**Density, elastic constant C33 and elastic constant C12 for a set of crystals that contain nitrogen**

For 7 crystals that contain nitrogen, the table gives density, elastic constant C33 and elastic constant C12. The values come from PET-OMAD-S calculations run in UPET 0.3.1.

```
crystal            density (g/cm³)  C33 (GPa)  C12 (GPa)
Ta3NbV2N6 (P321)             10.76     639.94        226
YScIn2N4 (P4/mmm)             6.83     297.52         73
TaNbCN (P31m)                11.36     664.13        166
ZrN (WC type)                 7.25     540.15        130
YZrN2 (R-3m)                  6.74     350.42         90
Hf2Ta2CN3 (P-6m2)            14.30     484.25        149
ZrTaCN (P4/mmm)              10.89     554.28        252
```

Crystals with a higher elastic constant C12 mostly have a higher elastic constant C33 as well. The trend does not hold for ZrTaCN and TaNbCN. Although the elastic constant C12 of ZrTaCN is higher (252 GPa versus 166 GPa), its elastic constant C33 is lower (554.28 GPa versus 664.13 GPa). The highest elastic constant C33 in the table belongs to TaNbCN, at 664.13 GPa, and the lowest to YScIn2N4, at 297.52 GPa. Split by whether they contain tantalum, the crystals differ in mean elastic constant C33: 585.65 GPa for those 4, 396.03 GPa for the others.